### Band gaps for a set of crystals that contain oxygen

This table gathers calculated values of band gaps for 9 crystals that contain oxygen. The calculations used G0W0@PBE and were run in VASP. Before the calculations, the structures were relaxed using PBE. We list the mean atomic mass for reference. It follows from the formula.

```json
[
  {"crystal": "Si3GeC2S2O2 (P1)", "mean atomic mass (u)": 27.70, "band gap (eV)": 3.592},
  {"crystal": "SiO2 (P6_422)", "mean atomic mass (u)": 20.03, "band gap (eV)": 8.585},
  {"crystal": "Rb2O (R-3m)", "mean atomic mass (u)": 62.31, "band gap (eV)": 0.465},
  {"crystal": "GeCO4 (F-43m)", "mean atomic mass (u)": 24.77, "band gap (eV)": 5.943},
  {"crystal": "ZrO2 (P4_2/nmc)", "mean atomic mass (u)": 41.07, "band gap (eV)": 5.513},
  {"crystal": "Bi2SeO2 (I4/mmm)", "mean atomic mass (u)": 105.79, "band gap (eV)": 0.939},
  {"crystal": "ZrHfO4 (P4/mmm)", "mean atomic mass (u)": 55.62, "band gap (eV)": 4.739},
  {"crystal": "LaScO3 (P3m1)", "mean atomic mass (u)": 46.37, "band gap (eV)": 5.352},
  {"crystal": "ZrHfTi2O8 (C222)", "mean atomic mass (u)": 41.12, "band gap (eV)": 3.776}
]
```

At the two ends of the band gap range sit SiO2, with 8.585 eV, and Rb2O, with 0.465 eV. Crystals with a larger band gap tend to have a lower mean atomic mass. An exception appears for LaScO3 and Si3GeC2S2O2, where LaScO3 has the larger band gap (5.352 eV against 3.592 eV) but a higher mean atomic mass (46.37 u against 27.70 u).